### Crystals of two elements: computed minimum direct gaps

We calculated the minimum direct gaps of 13 crystals of two elements. The method was PBE+D4, and the program was CP2K. The results are in the table. The crystal structures had been relaxed with PBEsol before these calculations. We did not calculate the mean atomic mass. We read it off the chemical formula.

| crystal | minimum direct gap (eV) | mean atomic mass (u) |
|---|---|---|
| ZnTe (P6_3mc) | 1.36 | 96 |
| ZnSe2 (Pa-3) | 0.85 | 74 |
| GaP (zinc blende) | 1.84 | 50 |
| ZnS (R3m) | 2.21 | 49 |
| ZnS (zinc blende) | 2.18 | 49 |
| ZnO (wurtzite) | 0.80 | 41 |
| Ga2O3 (R-3c) | 2.93 | 37 |
| BP (wurtzite) | 2.79 | 21 |
| Al2O3 (R-3c) | 6.12 | 20 |
| SiC (P6_3mc) | 3.52 | 20 |
| SiO2 (Pna2_1) | 7.17 | 20 |
| NaC (I4_1/acd) | 3.55 | 18 |
| LiC (I4_1/acd) | 3.56 | 9 |

Of all the crystals, SiO2 reached the largest minimum direct gap: 7.17 eV. ZnO had the smallest minimum direct gap: 0.80 eV. We saw a tendency in the table. Where the mean atomic mass was higher, the minimum direct gap was mostly smaller. GaP went against this. Its mean atomic mass was higher than that of ZnO (50 u against 41 u). Yet its minimum direct gap was larger: 1.84 eV against 0.80 eV. Among the crystals that contain zinc, 5 in all, the minimum direct gap averaged 1.48 eV. The remaining crystals averaged 3.94 eV.